Calculated outward shift of the neighbours, defect formation energy and gap between filled and empty levels for point defects in crystals that contain cadmium

I ran r2SCAN calculations in the unnamed plane-wave code on 14 point defects in crystals that contain cadmium, and the table below collects their outward shift of the neighbours, defect formation energy and gap between filled and empty levels.

| crystal | crystal structure | defect | mean outward shift of neighbours (Å) | defect formation energy (eV) | gap between filled and empty levels (eV) |
|---|---|---|---|---|---|
| Cd3Se2S | Cm | Se vacancy (site 3 of 4), cell of 35 atoms | -0.316 | 2.862 | 1.73 |
| ZnCd3S4 | P-42m | S vacancy, −0.5% biaxial strain in the (001) plane, cell of 31 atoms | -0.261 | 2.776 | 2.27 |
| Cd6TeSe2S3 | Cm | Se vacancy (site 2 of 2), cell of 35 atoms | -0.246 | 3.169 | 1.38 |
| Cd4SeS3 | P3m1 | Se vacancy, cell of 31 atoms | -0.237 | 2.975 | 1.47 |
| ZnCd5Te5S | P3m1 | S-on-Te antisite (site 2 of 5), cell of 36 atoms | -0.233 | -0.075 | 0.63 |
| Zn5Cd5Te8S2 | Cm | Cd vacancy (site 4 of 5), cell of 39 atoms | -0.213 | 2.517 | 0.00 |
| MgZn3Cd2O6 | Cm | O vacancy (site 1 of 6), cell of 35 atoms | -0.156 | 2.592 | 1.82 |
| ZnCdTeSe | Cm | Zn-on-Cd antisite (site 2 of 3), cell of 24 atoms | -0.134 | 0.034 | 0.61 |
| Cr2CdS4 | spinel | Cr-on-Cd antisite, cell of 28 atoms | -0.108 | 0.371 | 0.20 |
| Cd2TeSe | P-4m2 | Se vacancy, cell of 31 atoms | 0.015 | 2.966 | 1.36 |
| Na2SrCdSb2 | Pmc2_1 | Cd vacancy, cell of 23 atoms | 0.018 | 1.980 | 0.00 |
| CdGeAs2 | I-42d | As-on-Ge antisite, cell of 32 atoms | 0.069 | 1.112 | 0.00 |
| Cd2GeSnO6 | R3 | Cd vacancy (site 2 of 2), cell of 39 atoms | 0.115 | 5.817 | 0.03 |
| Mg2ZnCdO4 | Cm | Zn vacancy (site 1 of 2), cell of 31 atoms | 0.124 | 5.154 | 0.00 |

Mean gap between filled and empty levels: 1.31 eV for the 5 crystals that contain selenium, 0.55 eV for all others. Crystals with a larger outward shift of the neighbours mostly have a smaller gap between filled and empty levels, though not in every case. Compare the Se vacancy in Cd2TeSe with the Cd vacancy in Zn5Cd5Te8S2: the Se vacancy in Cd2TeSe has the larger outward shift of the neighbours (0.015 Å versus -0.213 Å), but a gap between filled and empty levels (1.36 eV) that is larger than that of the Cd vacancy in Zn5Cd5Te8S2 (0.00 eV).

I treat the defects as neutral, with energies for exchange of atoms with the pure elements.